Calculated band gaps for crystals that contain nitrogen

We calculated the band gaps for 15 crystals that contain nitrogen, using LDA in PySCF, and collected the results in the table that follows. The crystal structures were relaxed beforehand with r2SCAN+rVV10, and these calculations start from those structures. The mean atomic mass is just the formula worked out, not something the calculations produce.

| crystal | structure | band gap (eV) | mean atomic mass (u) |
|---|---|---|---|
| InBN2 | P-62m | 1.0 | 38 |
| InBN2 | P3m1 | 0.0 | 38 |
| Ga2BN3 | Amm2 | 2.4 | 32 |
| Al2B2SbN3 | P-6m2 | 0.0 | 30 |
| InB2N3 | P-6m2 | 0.0 | 30 |
| ScBN2 | P3m1 | 0.0 | 21 |
| ScBN2 | P-62m | 0.0 | 21 |
| Al2GaB3N6 | P3m1 | 0.0 | 20 |
| B2PN | Pm | 1.5 | 17 |
| B2PN | Amm2 | 0.4 | 17 |
| AlBN2 | P-6m2 | 2.3 | 16 |
| BN | zinc blende | 4.5 | 12 |
| BN | R3m | 4.0 | 12 |
| BN | P-6m2 | 4.2 | 12 |
| BN | Fmm2 | 3.3 | 12 |

If you split the table, the 3 crystals that contain indium come to a mean band gap of 0.3 eV, and the rest to 1.9 eV. Looking across the table, a larger band gap tends to come with a lower mean atomic mass. Compare Ga2BN3 with Al2GaB3N6. The band gap is larger for Ga2BN3 (2.4 eV against 0.0 eV), but the mean atomic mass of Ga2BN3 is higher (32 u against 20 u).